The table holds 16 crystals of two elements. It lists their density of states near the Fermi level, density and mean nearest-neighbour distance. CP2K was used to compute these with LDA. Mean atomic mass is taken from the formula. It is not part of the computed results.

| crystal | structure | DOS within 0.2 eV of the Fermi level (states/eV per atom) | density (g/cm³) | mean nearest-neighbour distance (Å) | mean atomic mass (u) |
|---|---|---|---|---|---|
| ScSe | rock salt | 0.560 | 5.4 | 2.6717 | 61.96 |
| Ni3Sn4 | C2/m | 0.404 | 9.1 | 2.5416 | 92.99 |
| Cr3Ge2 | P-6m2 | 0.671 | 7.7 | 2.2927 | 60.25 |
| Mg2Sb | antifluorite | 0.645 | 3.4 | 2.9985 | 56.79 |
| GaGe | zinc blende | 0.553 | 5.3 | 2.4399 | 71.18 |
| MnCo2 | CdI2 type | 1.499 | 9.8 | 2.3828 | 57.60 |
| LaS | rock salt | 0.461 | 5.9 | 2.8939 | 85.48 |
| NiSe | zinc blende | 0.941 | 6.5 | 2.2515 | 68.83 |
| NiGe2 | fluorite | 0.353 | 7.7 | 2.4275 | 67.98 |
| Al4Ag | P-6m2 | 0.356 | 4.5 | 2.7793 | 43.16 |
| PbSb | WC type | 0.531 | 9.9 | 3.3143 | 164.48 |
| Si2C | P-3m1 | 0.182 | 2.6 | 1.9725 | 22.73 |
| Ga5Hg | P-6m2 | 0.344 | 8.2 | 2.9119 | 91.53 |
| CuI2 | P4_2/nmc | 1.002 | 5.7 | 2.5223 | 105.78 |
| HgSe | NiAs type | 0.313 | 10.2 | 2.8371 | 139.78 |
| NiS | NiAs type | 0.608 | 6.1 | 2.3165 | 45.38 |

Of all crystals here, MnCo2 has the highest density of states near the Fermi level. Its value is 1.499 states/eV per atom. The lowest density of states near the Fermi level is that of Si2C, at 0.182 states/eV per atom. The density of states near the Fermi level and the mean nearest-neighbour distance seem unrelated in this set. LDA tends to underestimate volumes slightly. The densities it gives are slightly too high as a result.